A table of Fermi velocity, formation energy and mean nearest-neighbour distance for crystals that contain tellurium

Here we have calculated the Fermi velocity, formation energy and mean nearest-neighbour distance for 6 crystals that contain tellurium, using PBE+D3(BJ) as the method and the unnamed code as the program, and collected the results in a table. The values of mean atomic mass are not outcomes of the calculations but follow from the formula of each crystal.

| crystal | structure | mean atomic mass (u) | mean Fermi velocity (×10⁵ m/s) | formation energy (eV/atom) | mean nearest-neighbour distance (Å) |
|---|---|---|---|---|---|
| AlAgTe2 | Amm2 | 98 | 9.1 | −0.095 | 2.7678 |
| SnTeS | R3m | 93 | 6.5 | −0.111 | 2.8234 |
| Ni2TeSe | P4mm | 81 | 3.6 | −0.206 | 2.3971 |
| LiAlTe2 | Amm2 | 72 | 6.5 | −0.478 | 2.7069 |
| ZrTeSe | P3m1 | 99 | 4.2 | −1.114 | 2.7493 |
| HfTeS | P3m1 | 113 | 3.9 | −1.242 | 2.6506 |

- There is a clear trend between the mean nearest-neighbour distance and the Fermi velocity. On the whole, the crystals with a larger mean nearest-neighbour distance also show a higher Fermi velocity.
- The comparison of SnTeS with AlAgTe2 goes against the trend. Although SnTeS has the larger mean nearest-neighbour distance of the two, 2.8234 Å rather than 2.7678 Å, its Fermi velocity is lower: 6.5 ×10⁵ m/s against 9.1 ×10⁵ m/s.
- Reading down the column, we find that the mean nearest-neighbour distance is largest for SnTeS, at 2.8234 Å, and smallest for Ni2TeSe, at 2.3971 Å.